**Calculated mean nearest-neighbour distance, density, formation energy and density of states near the Fermi level for crystals of two elements**

Here are 11 crystals of two elements with their mean nearest-neighbour distance, density, formation energy and density of states near the Fermi level. The values come from LAK calculations run in VASP 6.6.1.

| crystal | structure | mean nearest-neighbour distance (Å) | density (g/cm³) | formation energy (eV/atom) | DOS within 0.2 eV of the Fermi level (states/eV per atom) |
|---|---|---|---|---|---|
| Ge3C | P3m1 | 2.17 | 5.3 | 0.584 | 0.1 |
| MgB2 | P6/mmm | 2.01 | 2.7 | -0.145 | 0.2 |
| ZrN | rock salt | 2.31 | 7.0 | -1.831 | 0.3 |
| MoP | WC type | 2.47 | 7.1 | -0.635 | 0.4 |
| TaAl | WC type | 2.88 | 9.9 | -0.259 | 0.4 |
| ZrSe | NiAs type | 2.79 | 6.8 | -1.276 | 0.4 |
| TiN | rock salt | 2.14 | 5.3 | -1.821 | 0.4 |
| MoAs | NiAs type | 2.58 | 8.5 | -0.169 | 0.4 |
| Ta3Cu2 | P-3m1 | 2.64 | 12.9 | 0.494 | 0.7 |
| TaIr2 | P6_422 | 2.70 | 19.5 | -0.508 | 0.9 |
| TiMo | CsCl type | 2.78 | 7.2 | 0.044 | 1.9 |

Of all the crystals here, MgB2 has the lowest density, 2.7 g/cm³, and TaIr2 the highest, 19.5 g/cm³. Density of states near the Fermi level and density tend to move together here. The crystals with a higher density of states near the Fermi level mostly show a higher density.

TiN and ZrN go against this. TiN has the higher density of states near the Fermi level of the two (0.4 states/eV per atom against 0.3 states/eV per atom), yet its density is lower: 5.3 g/cm³ against 7.0 g/cm³. Averaged over the 3 crystals that contain tantalum, the density is 14.1 g/cm³. For the rest it is 6.2 g/cm³.